Values of minimum direct gap, ionisation energy and electron affinity in a set of films with (11-20) faces

For 9 films with (11-20) faces, the minimum direct gap, ionisation energy and electron affinity were calculated with HSE06@PBE using GPAW 26.7.0, and the results are collected below. The geometries come from a prior relaxation with r2SCAN.

```json
[
  {"crystal": "KYS2(11-20)", "crystal structure": "R-3m", "film": "4.1 Å", "minimum direct gap (eV)": 4.091, "ionisation energy (eV)": 6.02, "electron affinity (eV)": 1.9},
  {"crystal": "GaAlN2(11-20)", "crystal structure": "P3m1", "film": "7.9 Å", "minimum direct gap (eV)": 3.382, "ionisation energy (eV)": 6.53, "electron affinity (eV)": 3.1},
  {"crystal": "SiC(11-20)", "crystal structure": "wurtzite", "film": "6.2 Å, H-capped", "minimum direct gap (eV)": 4.435, "ionisation energy (eV)": 5.90, "electron affinity (eV)": 1.5},
  {"crystal": "InP(11-20)", "crystal structure": "wurtzite", "film": "8.3 Å", "minimum direct gap (eV)": 2.124, "ionisation energy (eV)": 5.77, "electron affinity (eV)": 3.7},
  {"crystal": "GaAlAs2(11-20)", "crystal structure": "R3m", "film": "12.2 Å", "minimum direct gap (eV)": 1.954, "ionisation energy (eV)": 5.49, "electron affinity (eV)": 3.9},
  {"crystal": "AlSb(11-20)", "crystal structure": "wurtzite", "film": "4.4 Å", "minimum direct gap (eV)": 2.202, "ionisation energy (eV)": 5.67, "electron affinity (eV)": 3.5},
  {"crystal": "SiSn(11-20)", "crystal structure": "wurtzite", "film": "8.5 Å, H-capped", "minimum direct gap (eV)": 2.345, "ionisation energy (eV)": 5.07, "electron affinity (eV)": 3.0},
  {"crystal": "AgHF2(11-20)", "crystal structure": "R-3m", "film": "9.2 Å", "minimum direct gap (eV)": 3.844, "ionisation energy (eV)": 7.48, "electron affinity (eV)": 3.6},
  {"crystal": "K2PtC2(11-20)", "crystal structure": "P-3m1", "film": "12.7 Å", "minimum direct gap (eV)": 1.139, "ionisation energy (eV)": 3.23, "electron affinity (eV)": 2.1}
]
```

Crystals with a higher ionisation energy tend to have a larger minimum direct gap as well. The trend does not hold for GaAlN2(11-20) and SiC(11-20), among others: GaAlN2(11-20) has the higher ionisation energy of the two (6.53 eV against 5.90 eV) but a smaller minimum direct gap (3.382 eV against 4.435 eV). K2PtC2(11-20) sits at the bottom of the minimum direct gap range with 1.139 eV, and SiC(11-20) at the top with 4.435 eV.